**Films with (010) faces: minimum direct gap, electron affinity, surface energy and mean nearest-neighbour distance from calculations**

Let's start with the table. It holds the minimum direct gap, electron affinity, surface energy and mean nearest-neighbour distance of 11 films with (010) faces, all computed with LDA in Quantum ESPRESSO 7.5.

```
crystal,crystal structure,film,minimum direct gap (eV),electron affinity (eV),surface energy (J/m²),mean nearest-neighbour distance (Å)
Sr3Ca2O5(010),C2/m,3.5 Å,2.118,1.609,1.2,2.191
LaYO3(010),P2_1/m,3.7 Å,3.474,1.748,1.2,2.162
LaYSc2O6(010),Cm,5.1 Å,2.920,1.807,1.5,2.021
HfO2(010),P2_1/c,7.7 Å,1.879,2.063,3.0,1.995
BaSrCuO3(010),Imm2,8.0 Å,0.774,2.874,0.9,2.083
Li3Zn2SbO6(010),C2/m,13.4 Å,2.531,3.396,1.2,1.997
ZrTiO4(010),Pc,9.8 Å,3.678,4.289,1.2,1.881
Al4InSbAs4(010),Imm2,8.2 Å,1.194,4.400,0.8,2.466
TiO2(010),Pnma,3.7 Å,3.516,4.625,0.5,1.800
Ta2O5(010),Cmmm,12.9 Å,1.965,5.015,0.9,1.918
TiSiO4(010),Cmmm,6.2 Å,1.410,6.626,1.1,1.769
```

The mean nearest-neighbour distance is largest for Al4InSbAs4(010) (2.466 Å) and smallest for TiSiO4(010) (1.769 Å). The electron affinity and the mean nearest-neighbour distance mostly pull in opposite directions here. Where the electron affinity is larger, the mean nearest-neighbour distance is usually smaller. Al4InSbAs4(010) and LaYSc2O6(010) go against the trend. Al4InSbAs4(010) has the larger electron affinity of the two (4.400 eV versus 1.807 eV), but its mean nearest-neighbour distance of 2.466 Å is larger than the 2.021 Å we get for LaYSc2O6(010).